### Defect formation energy and outward shift of the neighbours of point defects in crystals that contain germanium

This page collects 15 point defects in crystals that contain germanium together with their defect formation energy and outward shift of the neighbours, which we calculated with PBEsol using GPAW.

```
crystal      crystal structure                                                                                    defect  defect formation energy (eV)  mean outward shift of neighbours (Å)
Si7Ge5                    P3m1                                                Ge vacancy (site 4 of 5), cell of 35 atoms                         3.141                                  -0.4
Si5Ge3                      Cm                                                Si vacancy (site 1 of 5), cell of 31 atoms                         3.357                                  -0.4
SiGe                      Pmma                                                              Ge vacancy, cell of 31 atoms                         2.985                                  -0.4
Si3Ge2C                   P3m1                                          C-on-Ge antisite (site 2 of 2), cell of 24 atoms                         0.415                                  -0.3
Si5Ge7                      Cm                                                Si vacancy (site 1 of 5), cell of 35 atoms                         2.579                                  -0.3
Ge3TeSeS                  P3m1                                                              Se vacancy, cell of 23 atoms                         2.163                                  -0.2
GeSb2Te2Se2               R-3m                                                       Ge-on-Se antisite, cell of 28 atoms                         0.859                                  -0.1
TiTaSiGe                  Pmm2                                                Si vacancy (8-fold site), cell of 31 atoms                         2.308                                  -0.1
SiGe7                     Cmm2  Si-on-Ge antisite (site 2 of 4), −1% biaxial strain in the (110) plane, cell of 32 atoms                         0.045                                   0.0
Mo3Ge                    Pm-3n                                                              Mo vacancy, cell of 31 atoms                         1.729                                   0.0
Ti4Si3Ge                  Fmmm                                Si vacancy (next to 2 Ge, 2 Si and 8 Ti), cell of 31 atoms                         2.166                                   0.0
NbMoGe4                 Pmc2_1                                                              Mo vacancy, cell of 23 atoms                         2.521                                   0.0
Li2Ga2SiGe               P-4m2                                                       Ge-on-Ga antisite, cell of 24 atoms                         0.796                                   0.0
SiGe3                   P2_1/m                                                       Ge-on-Si antisite, cell of 32 atoms                         0.079                                   0.0
Si2Ge3C                   P3m1                                                        Si-on-C antisite, cell of 24 atoms                        -2.517                                   0.3
```

Crystals with a higher defect formation energy mostly have a smaller outward shift of the neighbours, although the trend is not strict. The tendency does not hold for the Mo vacancy in NbMoGe4 and the C-on-Ge antisite in Si3Ge2C. Although the defect formation energy of the Mo vacancy in NbMoGe4 is higher (2.521 eV against 0.415 eV), its outward shift of the neighbours is larger than that of the C-on-Ge antisite in Si3Ge2C (0.0 Å against -0.3 Å). Of all the crystals in the table, the Si vacancy in Si5Ge3 has the highest defect formation energy at 3.357 eV, while the Si-on-C antisite in Si2Ge3C has the lowest at -2.517 eV. We consider only neutral defects, with energies taken for atoms exchanged with the pure elements.